We calculated the electron affinity and mean nearest-neighbour distance of 9 films that contain nitrogen with PBEsol, using Quantum ESPRESSO 7.5, and collected the results in the table.

| crystal | crystal structure | film | electron affinity (eV) | mean nearest-neighbour distance (Å) |
|---|---|---|---|---|
| YSc2N3(010) | Immm | 6.9 Å | 3.284 | 2.2383 |
| YSc5N6(010) | Cmmm | 6.8 Å | 3.645 | 2.2265 |
| YSc4N5(100) | C2/m | 18.6 Å | 3.616 | 2.1568 |
| ScAlInN3(010) | Imm2 | 6.7 Å | 2.896 | 2.1335 |
| InAlN2(11-20) | R3m | 5.0 Å | 4.433 | 1.8940 |
| Al2GaInN4(010) | Cm | 8.1 Å | 4.086 | 1.8905 |
| MgGeN2(11-20) | R3m | 4.8 Å | 4.450 | 1.8399 |
| AlBN2(010) | Pmn2_1 | 10.1 Å | 4.649 | 1.6380 |
| B2PN(11-20) | R3m | 5.8 Å | 4.274 | 1.5725 |

The mean nearest-neighbour distance ranges from 1.5725 Å for B2PN(11-20) up to 2.2383 Å for YSc2N3(010). There is a clear tendency in the table. Crystals whose mean nearest-neighbour distance is larger usually have an electron affinity that is smaller.

Not every pair follows this. For YSc5N6(010) and ScAlInN3(010) the mean nearest-neighbour distance is 2.2265 Å and 2.1335 Å, and the electron affinity is 3.645 eV and 2.896 eV, so YSc5N6(010) has the larger mean nearest-neighbour distance but the larger electron affinity. MgGeN2(11-20) is another exception: its mean nearest-neighbour distance is larger than that of B2PN(11-20) (1.8399 Å against 1.5725 Å), yet its electron affinity is larger (4.450 eV against 4.274 eV).